Surface energy, mean nearest-neighbour distance and ionisation energy, computed for films that contain mercury

Values of surface energy, mean nearest-neighbour distance and ionisation energy for 20 films that contain mercury are given below. They were computed with GPAW using PBEsol.

| crystal | crystal structure | film | surface energy (J/m²) | mean nearest-neighbour distance (Å) | ionisation energy (eV) |
|---|---|---|---|---|---|
| Zn2HgSe3(100) | Imm2 | 8.2 Å | 0.317 | 2.432 | 5.586 |
| CdHg2Te3(010) | Imm2 | 6.9 Å | 0.204 | 2.770 | 5.108 |
| HgSe(11-20) | wurtzite | 6.5 Å | 0.191 | 2.605 | 5.543 |
| Cd2HgTeS2(11-20) | P3m1 | 8.6 Å | 0.239 | 2.531 | 5.447 |
| HgCdTe2(11-20) | P3m1 | 4.6 Å | 0.178 | 2.726 | 5.369 |
| HgCdSe2(11-20) | P3m1 | 4.3 Å | 0.213 | 2.556 | 5.673 |
| MgHg2SeS2(100) | I-4m2 | 4.2 Å | 0.284 | 2.450 | 5.606 |
| MgHg2Te3(100) | I-4m2 | 9.2 Å | 0.233 | 2.762 | 5.211 |
| Cd2HgTe2S(010) | Imm2 | 6.7 Å | 0.274 | 2.638 | 5.154 |
| CdHgTeSe(11-20) | R3m | 4.5 Å | 0.190 | 2.621 | 5.357 |
| Cd5HgTe3Se3(010) | Cm | 13.4 Å | 0.274 | 2.647 | 5.322 |
| Cd2HgSeS2(11-20) | P3m1 | 4.2 Å | 0.278 | 2.472 | 5.723 |
| CsYHgSe3(110) | Cmcm | 12.2 Å | 0.355 | 2.794 | 5.246 |
| Hg2TeSe(110) | Pmc2_1 | 3.9 Å | 0.147 | 2.636 | 5.164 |
| CdHgTeS(11-20) | P3m1 | 4.4 Å | 0.168 | 2.525 | 5.551 |
| HgGeSe2(100) | Pmn2_1 | 7.8 Å | 0.346 | 2.437 | 5.436 |
| Cd2HgSe2S(100) | Imm2 | 4.3 Å | 0.267 | 2.514 | 5.631 |
| CdHgS2(100) | Pmn2_1 | 6.2 Å | 0.330 | 2.467 | 5.947 |
| HgTe(110) | zinc blende | 11.5 Å | 0.196 | 2.778 | 4.845 |
| Zn2HgSeS2(100) | Imm2 | 7.9 Å | 0.352 | 2.336 | 5.754 |

Crystals with a larger mean nearest-neighbour distance tend to have a lower ionisation energy. HgCdSe2(11-20) departs from the tendency relative to HgGeSe2(100): mean nearest-neighbour distance 2.556 Å against 2.437 Å, ionisation energy 5.673 eV against 5.436 eV. Its ionisation energy is thus higher although its mean nearest-neighbour distance is larger. Ionisation energy: maximum 5.947 eV for CdHgS2(100), minimum 4.845 eV for HgTe(110).